A comparison of minimum direct gaps in crystals with the wurtzite structure

Using Elk 10.4.9 with revPBE, the minimum direct gaps were calculated for 7 crystals with the wurtzite structure, and the results are collected in the table below. The crystal structures used here had been relaxed beforehand with a different method, PBEsol. The mean atomic mass does not come from the calculations, since it is fixed by the chemical formula.

```
crystal  minimum direct gap (eV)  mean atomic mass (u)
SiC                          4.0                  20.0
AlN                          4.2                  20.5
AlP                          2.5                  29.0
GeC                          2.9                  42.3
AlAs                         1.8                  51.0
SnC                          1.0                  65.4
AlSb                         1.1                  74.4
```

On the whole, the mean atomic mass tends to be lower where the minimum direct gap is larger. AlN departs from this tendency: its minimum direct gap is larger than that of SiC (4.2 eV against 4.0 eV), yet its mean atomic mass is higher (20.5 u against 20.0 u).

For AlN 4.2 eV, AlP 2.5 eV, AlAs 1.8 eV, AlSb 1.1 eV, where only one element is replaced by the next one down its group, the minimum direct gap goes down with each step. The largest minimum direct gap is found for AlN and the smallest for SnC, with values of 4.2 eV and 1.0 eV.